For this report, 10 films that contain arsenic were studied. Their band gap and mean nearest-neighbour distance, as calculated with PBEsol in GPAW 26.7.0, are shown in the table.

```
crystal            crystal structure    film  band gap (eV)  mean nearest-neighbour distance (Å)
BiAs(100)                       C2/m  10.8 Å           0.00                                 2.70
Li2AlGa2As(11-20)               P3m1   8.5 Å           0.00                                 2.62
Al2GaAs3(001)                   Immm   5.6 Å           0.00                                 2.59
Ga3Bi2As(010)                   Imm2   6.5 Å           0.00                                 2.58
BaRh2AsP(100)                   I4mm   7.9 Å           0.00                                 2.51
GaInAs2(11-20)                  P3m1   8.3 Å           1.25                                 2.49
AlAs(11-20)                 wurtzite  16.0 Å           1.44                                 2.44
Ga3AlAs4(11-20)                 P3m1  10.0 Å           1.23                                 2.44
Al2AsP(11-20)                    R3m  15.8 Å           0.98                                 2.38
InBAs2(11-20)                   P3m1   7.5 Å           0.41                                 2.20
```

As a rough trend, the band gap is smaller for crystals whose mean nearest-neighbour distance is larger. GaInAs2(11-20) departs from this tendency: its mean nearest-neighbour distance is larger than that of InBAs2(11-20) (2.49 Å against 2.20 Å), yet its band gap is larger (1.25 eV against 0.41 eV). Looking at the mean nearest-neighbour distance, the two ends of the range are BiAs(100) with 2.70 Å and InBAs2(11-20) with 2.20 Å.